### Change in volume per atom and distance to the site's neighbours across point defects in crystals that contain phosphorus

The table lists change in volume per atom and distance to the site's neighbours for 13 point defects in crystals that contain phosphorus, calculated at the r2SCAN level with the unnamed code.

```
crystal      crystal structure                                              defect  change in volume (%)  mean distance to neighbours (Å)
Cd2Sn2Sb3P                  C2                                            8.33% Bi                  1.60                            2.981
InP                   wurtzite                                              25% Sb                  8.53                            2.758
In3AgP2Se2               P-4m2                          Pb-doped, cell of 32 atoms                  1.52                            2.710
Ga3As2P                   P3m1  12.5% Bi, +0.5% biaxial strain in the (0001) plane                  1.36                            2.626
NiMoP2                P6_3/mmc                          Nb-doped, cell of 32 atoms                  0.59                            2.570
Al5GaAs3P2N                 Cm                          Sb-doped, cell of 36 atoms                  2.27                            2.549
CdSiP2                   I-42d                          Mg-doped, cell of 32 atoms                 -0.23                            2.537
CaP                      P-62m                          Sn-doped, cell of 36 atoms                  2.25                            2.508
Al2AsP                    P3m1                          Ge-doped, cell of 48 atoms                  0.29                            2.476
GaIn3P4                     Cm                          Ti-doped, cell of 32 atoms                 -0.75                            2.439
SrPdP                 P6_3/mmc                           S-doped, cell of 24 atoms                 -0.32                            2.438
AlGaInP3                    C2                          Ge-doped, cell of 36 atoms                  0.55                            2.425
GaP                zinc blende                                            6.25% Ge                  0.30                            2.390
```

InP with 25% Sb has the largest change in volume per atom (8.53 %), Ti-doped GaIn3P4 the smallest (-0.75 %). Change in volume per atom and distance to the site's neighbours tend to increase together across the table. The trend does not hold for Sb-doped Al5GaAs3P2N and Pb-doped In3AgP2Se2: with a larger change in volume per atom (2.27 % against 1.52 %), Sb-doped Al5GaAs3P2N has a smaller distance to the site's neighbours (2.549 Å against 2.710 Å).